Calculated Poisson's ratio, elastic constant C44, mean nearest-neighbour distance and transverse speed of sound of crystals of three elements

The table below holds 12 crystals of three elements. Its columns give the Poisson's ratio, elastic constant C44, mean nearest-neighbour distance and transverse speed of sound. The values come from calculations with MACE-MPA-0 in MACE.

\begin{tabular}{lrrrr}
\hline
crystal & Poisson's ratio & C44 (GPa) & mean nearest-neighbour distance (Å) & transverse speed of sound (km/s) \\
\hline
Ru6WMo (P-6m2) & 0.29 & 138 & 2.699 & 3.6 \\
ZrV4N5 (R-3m) & 0.33 & 120 & 2.075 & 3.8 \\
MgCo3C (Pm-3m) & 0.29 & 67 & 2.042 & 3.5 \\
Ta2Zn2O7 (Fd-3m) & 0.28 & 62 & 2.044 & 3.1 \\
Fe3Co2Pd (P-3m1) & 0.34 & 62 & 2.463 & 2.8 \\
Li2LaAl3 (P6/mmm) & 0.20 & 46 & 2.795 & 3.5 \\
CoPtSi4 (R-3m) & 0.38 & 44 & 2.344 & 2.5 \\
Cu3AgPt (R3m) & 0.34 & 42 & 2.632 & 2.1 \\
LiTbPb (half-Heusler) & 0.22 & 36 & 2.884 & 2.0 \\
Pt3SnTe8 (P-3m1) & 0.29 & 27 & 2.753 & 1.7 \\
Y2Mg3P4 (P-43m) & 0.38 & 11 & 2.648 & 2.4 \\
MgHgTe2 (P6\_3mc) & 0.33 & 11 & 2.838 & 1.5 \\
\hline
\end{tabular}

Crystals with a higher elastic constant C44 mostly have a higher transverse speed of sound as well. This is a tendency, not a strict rule. One exception is LiTbPb against Y2Mg3P4. LiTbPb has the higher elastic constant C44 (36 GPa against 11 GPa). Yet its transverse speed of sound is lower: 2.0 km/s against 2.4 km/s. Among the crystals that contain magnesium, 3 in all, the mean elastic constant C44 is 30 GPa. Among the remaining ones it is 64 GPa.